This table contains density of states near the Fermi level and distance to the site's neighbours of 11 point defects in crystals that contain rhenium, computed at the r2SCAN level with VASP.

```
crystal    crystal structure                      defect  DOS within 0.4 eV of the Fermi level (states/eV per atom)  mean distance to neighbours (Å)
Ba2MgReO6              Fm-3m                     16.7% N                                                       0.00                           2.0508
HfReSi                 P-62m                    16.7% Ga                                                       0.35                           2.7074
Re                       hcp  Mo-doped, cell of 36 atoms                                                       0.81                           2.7717
NbReSi                 P-62m  Ge-doped, cell of 27 atoms                                                       0.45                           2.5722
AlRe3                   Cmcm  Ga-doped, cell of 24 atoms                                                       0.61                           2.6753
ReMo3                 P4/mmm                    16.7% Ta                                                       0.65                           2.7319
Re2C                P6_3/mmc                      25% Ag                                                       0.51                           2.4093
Re7B3                 P6_3mc                     16.7% S                                                       0.54                           2.3123
RuReB4                 P-6m2  Mn-doped, cell of 24 atoms                                                       0.20                           2.1647
ReO3               ReO3 type                      25% Ta                                                       0.20                           1.9510
ReW2O9                  Cmmm  Ta-doped, cell of 24 atoms                                                       0.08                           1.9626
```

At the top of the range in density of states near the Fermi level stands Mo-doped Re with 0.81 states/eV per atom. At the bottom stands Ba2MgReO6 with 16.7% N with 0.00 states/eV per atom. Crystals with a higher density of states near the Fermi level mostly have a larger distance to the site's neighbours as well.

An exception is seen for Re7B3 with 16.7% S and HfReSi with 16.7% Ga: Re7B3 with 16.7% S has the higher density of states near the Fermi level of the two (0.54 states/eV per atom against 0.35 states/eV per atom), yet its distance to the site's neighbours is smaller (2.3123 Å against 2.7074 Å). Averaged over the 3 crystals that contain oxygen, the density of states near the Fermi level is 0.09 states/eV per atom. The remaining crystals average 0.52 states/eV per atom.